**Calculated band gap and effective electron mass of crystals that contain magnesium**

The band gap and effective electron mass of 9 crystals that contain magnesium were calculated with WC in FLEUR, and the results are collected in the following table. All values refer to crystal structures that had been relaxed with PBEsol in an earlier step. No calculation is needed for the mean atomic mass, which follows from the composition given by the formula.

| crystal | band gap (eV) | electron mass (mₑ) | mean atomic mass (u) |
|---|---|---|---|
| MgTe2 (Pa-3) | 1.0 | 0.41 | 93.17 |
| SrMg2N2 (P4mm) | 1.2 | 0.22 | 32.85 |
| MgIn4CdO8 (F-43m) | 1.4 | 0.20 | 51.71 |
| MgZnSe2 (P3m1) | 1.5 | 0.13 | 61.91 |
| MgZn3Se2S2 (P3m1) | 1.7 | 0.15 | 55.31 |
| MgZnFeH6 (F-43m) | 2.0 | 0.86 | 16.84 |
| Mg2RuH6 (Fm-3m) | 3.0 | 0.71 | 17.30 |
| K2MgZnF6 (Fm-3m) | 5.6 | 0.52 | 28.19 |
| CsMgF3 (cubic perovskite) | 6.9 | 0.43 | 42.84 |

The effective electron mass ranges from 0.13 mₑ for MgZnSe2 to 0.86 mₑ for MgZnFeH6. A larger effective electron mass is, for most entries, accompanied by a lower mean atomic mass. Compared with MgIn4CdO8, MgTe2 combines a larger effective electron mass (0.41 mₑ versus 0.20 mₑ) with a higher mean atomic mass (93.17 u versus 51.71 u), contrary to the tendency stated above.